## Change in volume per atom and distance to the site's neighbours for a set of point defects in crystals that contain sodium

This table gives the change in volume per atom and distance to the site's neighbours of 15 point defects in crystals that contain sodium. The figures were calculated, using PET-OMat-S within UPET.

| crystal | crystal structure | defect | change in volume (%) | mean distance to neighbours (Å) |
|---|---|---|---|---|
| KNaAl2Ge2 | P4mm | 12.5% Si | -0.64 | 2.58 |
| Ba3NaRu2O9 | P6_3/mmc | La-doped, cell of 30 atoms | -2.00 | 2.91 |
| NaGaSi2O6 | C2/c | Cd-doped, cell of 40 atoms | 3.78 | 2.27 |
| NaBeSb | P6_3/mmc | B-doped, −1.6% biaxial strain in the (0001) plane, cell of 24 atoms | 0.90 | 2.28 |
| NaHO | P2_1/m | 12.5% F, +0.75% biaxial strain in the (010) plane | -0.41 | 1.65 |
| Na5In3O4 | Pmm2 | 16.7% Pb | 3.50 | 2.47 |
| KNa3Al2In2 | P-4m2 | Sn-doped, cell of 32 atoms | 0.63 | 3.26 |
| Na2PS3 | C2/m | Ba-doped, cell of 36 atoms | 3.64 | 3.12 |
| NaCu2 | cubic Laves | Zn-doped, cell of 24 atoms | 1.30 | 2.57 |
| Na3LiS4 | P3m1 | 12.5% N | -4.35 | 1.68 |
| Na2Sr2CS | P-6 | Cl-doped, cell of 36 atoms | 1.61 | 3.20 |
| KNaTiF6 | F-43m | Rb-doped, cell of 36 atoms | 0.90 | 3.02 |
| NaSn2BiO6 | R3 | Ga-doped, cell of 30 atoms | -1.75 | 2.07 |
| Th3Na | Cu3Au type | Y-doped, cell of 32 atoms | 0.34 | 3.55 |
| NaTa2AgS6 | C2/m | Hf-doped, cell of 30 atoms | 1.03 | 2.63 |

Sorting the crystals by distance to the site's neighbours does not bring any clear order to the change in volume per atom. With distances to the site's neighbours of 1.65 Å and 1.68 Å, NaHO with 12.5% F and Na3LiS4 with 12.5% N are close in this respect, yet the change in volume per atom is -0.41 % for the one and -4.35 % for the other. Averaged over the 5 crystals that contain oxygen, the distance to the site's neighbours is 2.27 Å. For the remaining crystals it is 2.79 Å. The largest distance to the site's neighbours in the table belongs to Y-doped Th3Na, at 3.55 Å, and the smallest to NaHO with 12.5% F, at 1.65 Å.